Silicon-doped crystals that contain antimony and their calculated substitution energy and distance to the site's neighbours

The following table gives substitution energy and distance to the site's neighbours for 18 silicon-doped crystals that contain antimony. The values were obtained from PET-OMat-S calculations performed with UPET.

| crystal | crystal structure | defect | substitution energy (eV) | mean distance to neighbours (Å) |
|---|---|---|---|---|
| AlGa2In2Sb5 | Imm2 | Si-doped, cell of 30 atoms | 1.041 | 2.6593 |
| GaInSb2 | R3m | Si-doped, cell of 28 atoms | 0.747 | 2.6422 |
| Ga7Sb3As3P | P1 | Si-doped, cell of 28 atoms | 0.902 | 2.5041 |
| SnSb | rock salt | Si-doped, cell of 32 atoms | 1.024 | 2.9066 |
| GaIn2Sb3 | P3m1 | Si-doped, cell of 24 atoms | 0.922 | 2.6669 |
| BiSbTe2Se | – | Si-doped, sheet, cell of 20 atoms | 0.873 | 2.8919 |
| InSb | zinc blende | Si-doped, cell of 32 atoms | 0.959 | 2.6696 |
| Cu3SbS4 | I-42m | Si-doped, cell of 32 atoms | -1.616 | 2.1800 |
| GaBSb2 | R3m | Si-doped, cell of 28 atoms | 0.044 | 2.2373 |
| Ga6Sb5As | Cm | Si-doped, cell of 36 atoms | 0.986 | 2.6564 |
| AlGaIn2Sb4 | R3m | Si-doped, cell of 32 atoms | 1.048 | 2.6987 |
| AlGa5Sb6 | Cm | Si-doped, cell of 24 atoms | 1.029 | 2.6699 |
| AlSb | wurtzite | Si-doped, cell of 36 atoms | 1.115 | 2.6542 |
| Ga3Sb2As | I-4m2 | Si-doped, cell of 30 atoms | 0.840 | 2.4544 |
| MgAgSb | P4/nmm | Si-doped, cell of 24 atoms | 0.959 | 2.8196 |
| In4SbAsP2 | P-42m | Si-doped, cell of 32 atoms | 0.870 | 2.5782 |
| NbGa2SbO8 | Cm | Si-doped, cell of 48 atoms | -1.759 | 1.9273 |
| MnRhSb | half-Heusler | Si-doped, cell of 24 atoms | 0.141 | 2.4636 |

Among the crystals listed, Si-doped AlSb has the highest substitution energy (1.115 eV) and Si-doped NbGa2SbO8 the lowest (-1.759 eV). Distance to the site's neighbours and substitution energy broadly go together in this set, with a larger distance to the site's neighbours usually matched by a higher substitution energy. Si-doped BiSbTe2Se and Si-doped AlSb run against this tendency. The distance to the site's neighbours of Si-doped BiSbTe2Se is larger (2.8919 Å against 2.6542 Å), yet its substitution energy is lower (0.873 eV against 1.115 eV).